Minimum direct gap and formation energy of crystals that contain selenium

Here are the minimum direct gap and formation energy for 12 crystals that contain selenium. All values were calculated with PBE, using SIESTA.

```
crystal      structure  minimum direct gap (eV)  formation energy (eV/atom)
Zn3PbTeSe2S         Pm                      1.4                     -0.4889
Zr3HfSe8          C2/c                      0.7                     -1.2263
MgZnPb6Se8        P2/m                      0.4                     -0.6542
Cs2Mg3SeN2      P6/mmm                      0.2                     -0.4477
BiSeI             Pnma                      1.6                     -0.5298
ZnIn2Se4         I-42m                      0.8                     -0.6157
Mg6TeSeS4         P3m1                      1.3                     -1.3267
Sn4SeS7            R3m                      1.0                     -0.3828
NaBiSe2           R-3m                      1.4                     -0.7927
Cd5SeS4            R3m                      0.8                     -0.6543
MgCdSe2           R-3m                      0.9                     -0.8938
CdSe2             Pa-3                      0.8                     -0.3659
```

The smallest minimum direct gap belongs to Cs2Mg3SeN2, at 0.2 eV. The largest belongs to BiSeI, at 1.6 eV. In this table, the formation energy and the minimum direct gap are not related in any clear way.